**The band gaps of selected crystals with the rock-salt structure that contain selenium, as calculated**

What follows is a table of band gaps for 6 crystals with the rock-salt structure that contain selenium, computed with GPAW at the r2SCAN level. Structural relaxation was done in a separate, earlier step with PBEsol, and the values here were computed on the resulting structures. The mean atomic mass is included for reference and comes from the formula, not from the calculations.

| crystal | band gap (eV) | mean atomic mass (u) |
|---|---|---|
| MnSe | 1.3 | 67.0 |
| YSe | 0.0 | 83.9 |
| PbSe | 0.5 | 143.1 |
| CaSe | 2.5 | 59.5 |
| SnSe | 0.0 | 98.8 |
| MgSe | 2.5 | 51.6 |

As a rule, though not without exceptions, the crystals whose mean atomic mass is higher are those whose band gap is smaller. One departure from this trend is PbSe: its mean atomic mass of 143.1 u is higher than that of YSe (83.9 u), yet its band gap, 0.5 eV, is larger than the 0.0 eV of YSe.